This section turns to 13 crystals of space group P3m1, whose minimum direct gap and formation energy were computed with PBEsol as implemented in VASP 6.6.1 and are listed in the table that follows. Unlike the other columns, the mean atomic mass is not calculated but simply follows from the formula of each crystal.

```
crystal     minimum direct gap (eV)  mean atomic mass (u)  formation energy (eV/atom)
CaZnHgTe3                       0.4                 114.8                      -0.564
NaSbTeSe                        0.3                  87.8                      -0.324
Ca2BiCl                         1.0                  81.1                      -1.380
Al2Ga6As7P                      0.6                  64.2                      -0.341
Sc4AlGaAs6                      0.8                  60.5                      -0.644
AgGaS2                          1.1                  60.4                      -0.411
LaYIn2O6                        1.6                  55.3                      -2.509
Si7Ge5                          0.5                  46.6                       0.023
Al5In3P8                        1.3                  45.4                      -0.406
Ga3In2BN6                       0.7                  44.5                      -0.234
YAlP2                           1.5                  44.5                      -0.674
ZrSiGe2O8                       3.2                  32.7                      -2.320
Si3SnO8                         3.2                  27.6                      -2.410
```

Within this set, Si7Ge5 has the highest formation energy, at 0.023 eV/atom, whereas LaYIn2O6 has the lowest formation energy, at -2.509 eV/atom. In most cases, a crystal whose formation energy is higher than that of another has the smaller minimum direct gap of the two, though some pairs depart from this pattern. The comparison between Al5In3P8 and Sc4AlGaAs6 does not fit this picture. The formation energy of Al5In3P8 is -0.406 eV/atom, higher than the -0.644 eV/atom of Sc4AlGaAs6, but the minimum direct gap of Al5In3P8 is larger, at 1.3 eV compared with 0.8 eV. Calculations of this kind cannot show whether all of these crystals can actually be made, and some of them exist only on paper.